## Crystals of space group P312: mean nearest-neighbour distances

The values below are calculated with PBEsol in Quantum ESPRESSO 7.5 and cover the mean nearest-neighbour distances of 14 crystals of space group P312. Unlike the other columns, the mean atomic mass comes directly from the formula rather than from the calculations.

<table>
<tr><th>crystal</th><th>mean atomic mass (u)</th><th>mean nearest-neighbour distance (Å)</th></tr>
<tr><td>ScGaCu2O4</td><td>38.22</td><td>1.883</td></tr>
<tr><td>InAg5AsO6</td><td>63.47</td><td>2.058</td></tr>
<tr><td>Ti3O</td><td>39.90</td><td>2.089</td></tr>
<tr><td>CrInAsO6</td><td>37.53</td><td>1.921</td></tr>
<tr><td>Ta6CN2</td><td>125.08</td><td>2.149</td></tr>
<tr><td>SiGeO4</td><td>27.45</td><td>1.647</td></tr>
<tr><td>TiMoN2</td><td>42.96</td><td>2.131</td></tr>
<tr><td>KPtS6I</td><td>61.49</td><td>2.455</td></tr>
<tr><td>AlGaCu2O4</td><td>35.97</td><td>1.873</td></tr>
<tr><td>CrSbAsO6</td><td>38.30</td><td>2.004</td></tr>
<tr><td>Ta4CN</td><td>124.97</td><td>2.154</td></tr>
<tr><td>ZrMoN2</td><td>53.80</td><td>2.201</td></tr>
<tr><td>Al10WMo</td><td>45.80</td><td>2.734</td></tr>
<tr><td>LiMgAlF6</td><td>19.14</td><td>1.860</td></tr>
</table>

- Of all crystals listed, Al10WMo shows the largest mean nearest-neighbour distance, at 2.734 Å, while SiGeO4 shows the smallest, at 1.647 Å.
- The mean atomic mass and the mean nearest-neighbour distance follow a common tendency, with a higher mean atomic mass generally going with a larger mean nearest-neighbour distance.
- Ta6CN2 departs from this trend: its mean atomic mass is higher than that of Al10WMo (125.08 u against 45.80 u), yet its mean nearest-neighbour distance is smaller (2.149 Å against 2.734 Å).